In the following table you will find 8 films that contain titanium together with their band gap and ionisation energy. All of these numbers were calculated with HSEsol in VASP 6.6.1. For the structures themselves I relied on a prior relaxation with PBE.

| crystal | crystal structure | film | band gap (eV) | ionisation energy (eV) |
|---|---|---|---|---|
| HfTiO4(010) | P2_1/m | 3.6 Å | 5.382 | 9.0 |
| TiSiO4(010) | Pmn2_1 | 9.0 Å | 4.489 | 8.8 |
| TiO2(001) | P4_2/mnm | 5.9 Å | 4.210 | 8.0 |
| CaTi2O5(010) | Pmmn | 17.6 Å | 4.452 | 7.8 |
| Rb2TiCl6(111) | Fm-3m | 5.9 Å | 3.591 | 7.8 |
| ZrTiO4(001) | P2/c | 7.7 Å | 3.986 | 7.3 |
| TiBrCl(100) | P4/nmm | 11.5 Å | 2.817 | 5.9 |
| TiPtSi(110) | half-Heusler | 10.4 Å | 0.538 | 4.5 |

The band gap ranges from 0.538 eV for TiPtSi(110) to 5.382 eV for HfTiO4(010). A higher ionisation energy usually goes with a larger band gap here. Compare TiO2(001) with CaTi2O5(010). Although TiO2(001) has the higher ionisation energy, 8.0 eV against 7.8 eV, its band gap of 4.210 eV is smaller than that of CaTi2O5(010), 4.452 eV. Of the crystals in the table, 5 contain oxygen. Their mean band gap is 4.504 eV, while the others average 2.315 eV.